**Density of states near the Fermi level, mean nearest-neighbour distance and density for a set of crystals that contain tantalum**

The table below lists density of states near the Fermi level, mean nearest-neighbour distance and density for 9 crystals that contain tantalum, all calculated at the PBE level with Quantum ESPRESSO.

```
crystal	structure	DOS within 0.2 eV of the Fermi level (states/eV per atom)	mean nearest-neighbour distance (Å)	density (g/cm³)
TaCu	WC type	0.622	2.7911	13.1
TaCrN2	P4/mmm	0.463	2.1307	10.8
TaP	P-62m	0.353	2.4376	9.8
Ta4NbC5	I4/mmm	0.324	2.2306	13.0
TaCo2	cubic Laves	1.378	2.5118	13.1
BaTaO3	cubic perovskite	0.246	2.2333	8.7
TiTaNbC3	I4mm	0.336	2.1791	9.1
Ta2WCN2	Amm2	0.140	2.0706	14.1
Ta2B	CdI2 type	0.739	2.2535	14.1
```

For density of states near the Fermi level, the range runs from 0.140 states/eV per atom for Ta2WCN2 up to 1.378 states/eV per atom for TaCo2. Where the mean nearest-neighbour distance is larger, the density of states near the Fermi level is usually higher too. Against this trend, BaTaO3 has a larger mean nearest-neighbour distance than TaCrN2 (2.2333 Å and 2.1307 Å), but its density of states near the Fermi level of 0.246 states/eV per atom is lower than the 0.463 states/eV per atom of TaCrN2. Averaged over the 3 crystals that contain carbon, the density of states near the Fermi level is 0.267 states/eV per atom, compared with 0.633 states/eV per atom for all others. Usually, PBE overestimates volumes slightly compared with measurements, so the densities come out slightly low.